Calculated with PBE in VASP: band gap and effective hole mass of 12 crystals of space group I-4. The mean atomic mass is not a calculated result. It follows from the formula.

| crystal | band gap (eV) | mean atomic mass (u) | hole mass (mₑ) |
|---|---|---|---|
| GaAuGeSe4 | 0.56 | 94 | 0.189 |
| Hf5GeN8 | 1.78 | 77 | 1.635 |
| Al2CuAgSe4 | 0.86 | 68 | 0.390 |
| AlGaCu2Se4 | 0.40 | 67 | 0.185 |
| Li2ZnSnSe4 | 1.48 | 64 | 0.430 |
| VBi2AsO8 | 2.42 | 56 | 1.206 |
| InCuGeS4 | 1.11 | 54 | 0.525 |
| LaTaSi2O8 | 3.08 | 42 | 1.270 |
| ScZrTiTaO8 | 2.74 | 41 | 1.768 |
| ScTi2TaO8 | 2.85 | 37 | 1.810 |
| Ti5SiN8 | 1.13 | 27 | 1.591 |
| SiCO4 | 6.88 | 17 | 3.760 |

Of all entries, SiCO4 shows the largest band gap (6.88 eV) and AlGaCu2Se4 the smallest (0.40 eV). Crystals with a larger effective hole mass mostly have a larger band gap as well. Hf5GeN8 and LaTaSi2O8 go against this. Hf5GeN8 has the larger effective hole mass (1.635 mₑ against 1.270 mₑ), yet its band gap is smaller: 1.78 eV against 3.08 eV. Averaged over the 5 crystals that contain oxygen, the band gap comes to 3.59 eV. Over the others it comes to 1.05 eV.

Band gaps from PBE are usually smaller than measured ones.